For 16 crystals that contain nickel, the net spin moment per atom, degree of spin polarisation near the Fermi level and density of states near the Fermi level were calculated with r2SCAN+rVV10, using the unnamed code, and are given in the following table. The structures used here are those obtained earlier by relaxation with PBE. The column of mean atomic masses does not derive from the calculations. It follows from the composition given by the formula.

| crystal | structure | net moment per atom (μB) | degree of spin polarisation (%) | mean atomic mass (u) | DOS within 0.2 eV of the Fermi level (states/eV per atom) |
|---|---|---|---|---|---|
| Ni3Ru | R-3m | 0.6 | 32.91 | 69 | 1.408 |
| Ni3Ir | R-3m | 0.8 | 61.16 | 92 | 1.175 |
| Fe3Co2Ni | P-3m1 | 2.3 | 74.37 | 57 | 1.120 |
| Ni2Cu | I4/mmm | 0.4 | 71.87 | 60 | 1.060 |
| FeCoNi | P3m1 | 1.8 | 71.59 | 58 | 0.950 |
| Ni3Sb | R-3m | 0.3 | 49.27 | 74 | 0.860 |
| Fe3CoNiPd | Amm2 | 1.9 | 68.34 | 65 | 0.857 |
| MnCo2Ni | Pmm2 | 1.9 | 63.60 | 58 | 0.806 |
| Fe4Co3Ni | P4/mmm | 2.3 | 63.51 | 57 | 0.723 |
| FeNi3 | Pmmn | 1.3 | 61.11 | 58 | 0.698 |
| Fe2CoNi | Cm | 2.0 | 60.57 | 57 | 0.682 |
| Fe4Ni | I4/m | 2.4 | 56.68 | 56 | 0.622 |
| FeNi | P4/mmm | 1.8 | 56.20 | 57 | 0.595 |
| Mn3Ni3SbP2 | P-6 | 1.1 | 15.89 | 58 | 0.572 |
| MnFeNi | I4mm | 2.2 | 31.71 | 56 | 0.559 |
| NiBiSO2 | P4mm | 0.3 | 10.62 | 66 | 0.521 |

- Crystals with a higher mean atomic mass tend to have a smaller net spin moment per atom.
- A counterexample is provided by Fe3CoNiPd and FeNi3. The mean atomic mass is 65 u for Fe3CoNiPd and 58 u for FeNi3, so that of Fe3CoNiPd is higher. The net spin moment per atom is 1.9 μB for Fe3CoNiPd and 1.3 μB for FeNi3, so that of Fe3CoNiPd is larger.
- A further exception is Ni3Ir, whose mean atomic mass of 92 u is higher than the 66 u of NiBiSO2, while its net spin moment per atom of 0.8 μB is larger than that of NiBiSO2 (0.3 μB).

It should be kept in mind that these calculations say nothing about whether all of the crystals can be made. Several of them exist only on paper.